# Crystals that contain gallium and their elastic constant C44, transverse speed of sound and bulk modulus

Calculations with SevenNet-l3i5+D3(BJ) in SevenNet provide the elastic constant C44, transverse speed of sound and bulk modulus of 7 crystals that contain gallium, which are given in the table below. The mean atomic mass follows from the formula and is therefore not a calculated result.

| crystal | C44 (GPa) | transverse speed of sound (km/s) | bulk modulus (GPa) | mean atomic mass (u) |
|---|---|---|---|---|
| GaAs (zinc blende) | 36.1 | 2.293 | 65.99 | 72 |
| Sc8AlGaN10 (R-3m) | 112.7 | 5.085 | 210.48 | 30 |
| BaGaBCl2O3 (P6_3/m) | 7.7 | 2.135 | 43.10 | 42 |
| RbGaH8N4 (P4/n) | 8.8 | 1.911 | 14.39 | 16 |
| GaInS3 (R3c) | 6.3 | 1.675 | 69.85 | 56 |
| GaAlAs2 (P3m1) | 22.5 | 2.487 | 67.24 | 62 |
| AlGa2InO6 (P-3m1) | 95.8 | 3.442 | 192.04 | 38 |

On the whole, the crystals with the higher transverse speed of sound are also those with the higher elastic constant C44. Compare BaGaBCl2O3 with RbGaH8N4. The transverse speed of sound is higher for BaGaBCl2O3 (2.135 km/s, against 1.911 km/s), while the elastic constant C44 of BaGaBCl2O3 is lower (7.7 GPa, against 8.8 GPa). It should be kept in mind that such calculations do not establish whether every one of these crystals can be made. Some are known only on paper.